**Computed Fermi velocity and density of states near the Fermi level for crystals of two elements**

We calculated the Fermi velocity and density of states near the Fermi level of 13 crystals of two elements using revPBE as implemented in GPAW. The table below collects the values. All crystal structures had been relaxed beforehand using r2SCAN. The average atomic mass came from the formula alone, not from the calculations.

```
crystal,mean Fermi velocity (×10⁵ m/s),mean atomic mass (u),DOS within 0.2 eV of the Fermi level (states/eV per atom)
PdBi (NiAs type),8.5,157.70,0.5
PdBi (CsCl type),10.2,157.70,0.4
WMo (Cmme),7.2,139.90,0.6
AgMo (Cmme),5.6,101.91,0.6
NbMo (Cmme),6.1,94.43,0.7
TiMo (CsCl type),4.1,71.91,1.8
TiMo (Cmme),2.9,71.91,1.4
Mo2N (R-3m),4.0,68.64,0.6
Sr2N (R-3m),4.7,63.08,0.3
V3Ga (Cmmm),3.0,55.64,1.0
Ti3Ga (P4/mmm),2.5,53.33,1.4
Ca2N (R-3m),4.7,31.39,0.3
NaS (CsCl type),4.9,27.52,0.9
```

No crystal in the table exceeded the Fermi velocity of PdBi (CsCl type), which came to 10.2 ×10⁵ m/s, and none fell below the 2.5 ×10⁵ m/s of Ti3Ga. The Fermi velocity and the mean atomic mass tended to go up together in this table. A counterexample came from NaS and TiMo (Cmme): with 4.9 ×10⁵ m/s the Fermi velocity of NaS was higher than the 2.9 ×10⁵ m/s of TiMo (Cmme), but its mean atomic mass of 27.52 u was lower than 71.91 u. The 3 crystals that contain titanium had a mean Fermi velocity of 3.2 ×10⁵ m/s, the rest one of 5.9 ×10⁵ m/s.